# Sulfur interstitials in crystals that contain sulfur: gap between filled and empty levels and maximum shift of a host atom

This table contains 8 sulfur interstitials in crystals that contain sulfur together with their gap between filled and empty levels and maximum shift of a host atom, each calculated with r2SCAN as implemented in VASP.

```json
[
  {"crystal": "SrS2", "crystal structure": "I4/mcm", "defect": "S interstitial, cell of 25 atoms", "gap between filled and empty levels (eV)": 1.7, "max. shift of a host atom (Å)": 0.83},
  {"crystal": "Pb5Se2S3", "crystal structure": "R-3m", "defect": "S interstitial, cell of 31 atoms", "gap between filled and empty levels (eV)": 0.8, "max. shift of a host atom (Å)": 1.01},
  {"crystal": "Sn2Pb3S5", "crystal structure": "C2/m", "defect": "S interstitial, cell of 31 atoms", "gap between filled and empty levels (eV)": 0.7, "max. shift of a host atom (Å)": 1.01},
  {"crystal": "Zn4Te2SeS", "crystal structure": "P-42m", "defect": "S interstitial, cell of 33 atoms", "gap between filled and empty levels (eV)": 1.8, "max. shift of a host atom (Å)": 1.02},
  {"crystal": "MgCdS2", "crystal structure": "I-42d", "defect": "S interstitial, cell of 33 atoms", "gap between filled and empty levels (eV)": 2.0, "max. shift of a host atom (Å)": 1.05},
  {"crystal": "CdZnS2", "crystal structure": "P-4m2", "defect": "S interstitial, cell of 33 atoms", "gap between filled and empty levels (eV)": 1.6, "max. shift of a host atom (Å)": 1.12},
  {"crystal": "Cd2SeS", "crystal structure": "Cm", "defect": "S interstitial, cell of 37 atoms", "gap between filled and empty levels (eV)": 1.1, "max. shift of a host atom (Å)": 1.14},
  {"crystal": "CdS", "crystal structure": "wurtzite", "defect": "S interstitial, cell of 37 atoms", "gap between filled and empty levels (eV)": 1.1, "max. shift of a host atom (Å)": 1.15}
]
```

Within this table, the gap between filled and empty levels cannot be inferred from the maximum shift of a host atom. The two show no clear trend. The mean maximum shift of a host atom is 1.11 Å over the 4 entries that contain cadmium and 0.97 Å over all other entries.